The table lists the minimum direct gap and mean nearest-neighbour distance of 10 films with (110) faces. All values were calculated with PBEsol in Quantum ESPRESSO.

```
crystal        crystal structure                     film  minimum direct gap (eV)  mean nearest-neighbour distance (Å)
Ba3Pb2S5(110)                  –  11 Å, Pb at the surface                    0.647                               2.9695
Pb5Se4S(110)              I4/mmm                   12.1 Å                    0.850                               2.8569
AgCl(110)              rock salt                   21.2 Å                    0.866                               2.6821
In3SbAs2(110)                  –  13 Å, Sb at the surface                    0.300                               2.6402
GaInP2(110)                I-42d                    4.0 Å                    1.960                               2.3441
Sc3Ga2N5(110)             I4/mmm                    4.4 Å                    0.546                               2.0935
ScAlGaN3(110)               I4mm                    6.5 Å                    1.507                               2.0290
Zn2GeO4(110)               I-42d                   10.1 Å                    1.787                               1.7952
MgSiN2(110)                I-42d                    4.9 Å                    2.250                               1.7671
ZrSiO4(110)             I4_1/amd                    4.7 Å                    4.058                               1.7285
```

Sorting by minimum direct gap roughly reverses the order by mean nearest-neighbour distance. Crystals with a larger minimum direct gap mostly have a smaller mean nearest-neighbour distance. The trend does not hold for AgCl(110) and Sc3Ga2N5(110). Minimum direct gap: 0.866 eV for AgCl(110), 0.546 eV for Sc3Ga2N5(110). Mean nearest-neighbour distance: 2.6821 Å for AgCl(110), 2.0935 Å for Sc3Ga2N5(110). So AgCl(110) has the larger minimum direct gap, but its mean nearest-neighbour distance is larger.